## Crystals that contain lithium compared by mean nearest-neighbour distance, effective electron mass and minimum direct gap

None of the values below were measured. The mean nearest-neighbour distance, effective electron mass and minimum direct gap of these 17 crystals that contain lithium were calculated with PBE in VASP 6.6.1.

```
crystal,structure,mean nearest-neighbour distance (Å),electron mass (mₑ),minimum direct gap (eV)
Li2H2SO,Pm,1.4208,0.53,3.5
NaLiSO4,P6_3,1.6845,0.61,5.0
Li2AlGaO4,C222_1,1.8337,0.45,3.8
SrLiAlF6,P-31c,1.9273,0.57,7.3
Li8HfO6,R-3,1.9420,1.57,5.6
Li3Ta2NbO9,P-3m1,2.0554,0.42,2.1
NaLiTa2O6,Cmmm,2.0861,0.44,2.8
LiRhO2,R-3m,2.1058,1.11,1.4
CsLiSO,P3m1,2.1665,0.67,1.0
LiLaSn2O6,P4/mmm,2.1930,0.21,2.0
LiAlC,P6_3/mmc,2.1957,0.29,1.8
LiSbO2,R-3m,2.3390,0.38,1.2
Li2Cu2SnS4,I-42m,2.4296,0.13,0.4
Li3AsTe4,I-42m,2.6764,0.59,0.7
LiBiSe2,P4mm,2.6934,0.14,0.3
LiYTe2,R3m,2.8621,2.27,2.1
Li4AgI5,R-3m,3.0234,0.64,2.9
```

Where the mean nearest-neighbour distance is larger, the minimum direct gap is mostly smaller. Li4AgI5 and CsLiSO go against this tendency. Li4AgI5 has the larger mean nearest-neighbour distance (3.0234 Å against 2.1665 Å), yet its minimum direct gap is larger than that of CsLiSO: 2.9 eV compared with 1.0 eV.